# Data on crystals of four elements: bulk modulus, density and elastic constant C33

Calculated with MACE-MPA-0 in MACE, the bulk modulus, density and elastic constant C33 of 11 crystals of four elements are set out below. Mean atomic masses are taken from the formulae and do not come from the calculations.

```
crystal      structure  mean atomic mass (u)  bulk modulus (GPa)  density (g/cm³)  C33 (GPa)
Al4As3PO16         I-4                    26                22.8              2.5         52
BaSrBi5Sb       P4/mmm                   174                42.6              8.7         54
Al2Ga2InSb5        R3m                    92                47.8              4.9         92
Ba2MnCoO6       P4/mmm                    48                81.9              6.1        107
CaZrSeO2        P4/mmm                    48                98.0              4.2        144
YNbBe2Si2        P-3m1                    43               125.4              4.8        207
ZnCu2SiO4        P-3m1                    36               134.2              5.4        280
Mg2Co3Pd3C2      P-4m2                    57               142.0              7.7        233
GaInFe2O6        P-3m1                    39               143.9              5.6        224
Co10B4TeC         I422                    48               237.8              8.6        370
HfTaNbC3          P3m1                    81               331.0             11.6        591
```

The values of elastic constant C33 span the interval between Al4As3PO16, with 52 GPa, and HfTaNbC3, with 591 GPa. The elastic constants C33 and bulk moduli broadly rise together: crystals with a higher elastic constant C33 mostly show a higher bulk modulus. One departure from the tendency involves ZnCu2SiO4 and GaInFe2O6. Although ZnCu2SiO4 has the higher elastic constant C33 of the two, at 280 GPa against 224 GPa, its bulk modulus of 134.2 GPa is lower than the 143.9 GPa of GaInFe2O6. The 3 crystals that contain carbon have a mean elastic constant C33 of 398 GPa, against 145 GPa for the rest.